# Transverse speed of sound, lattice parameter a and elastic constant C12 of crystals of space group Pm-3

This table covers 12 crystals of space group Pm-3. For each crystal it gives the transverse speed of sound, lattice parameter a and elastic constant C12. The values come from calculations with PET-OMat-S, run in UPET.

| crystal | transverse speed of sound (km/s) | a (Å) | C12 (GPa) |
|---|---|---|---|
| Zr6AlSn | 2.471 | 5.588 | 57 |
| Nb6AlIn | 1.541 | 5.274 | 116 |
| Nb6CoRh | 3.197 | 5.136 | 93 |
| Ti6AlNi | 3.041 | 5.025 | 70 |
| CoAgMo6 | 2.496 | 4.966 | 159 |
| CoRhMo6 | 2.917 | 4.926 | 175 |
| V6GaPb | 1.507 | 4.916 | 118 |
| CoNiMo6 | 3.032 | 4.876 | 154 |
| V6CoRh | 3.564 | 4.716 | 115 |
| Cr6InSi | 3.484 | 4.670 | 117 |
| Mn6FeCu | 3.230 | 4.469 | 36 |
| Mn6FeNi | 3.314 | 4.427 | 34 |

The table shows a tendency. The transverse speed of sound mostly falls as the lattice parameter a grows. Nb6CoRh and V6GaPb form an exception. Nb6CoRh has the larger lattice parameter a of the two, with 5.136 Å against 4.916 Å. Its transverse speed of sound, however, is higher, with 3.197 km/s against 1.507 km/s. The tendency also fails for Ti6AlNi and CoRhMo6. Here Ti6AlNi has a larger lattice parameter a (5.025 Å versus 4.926 Å). Its transverse speed of sound, however, is higher (3.041 km/s versus 2.917 km/s). No crystal in the table has a transverse speed of sound above that of V6CoRh, which is 3.564 km/s. None has a transverse speed of sound below that of V6GaPb, which is 1.507 km/s.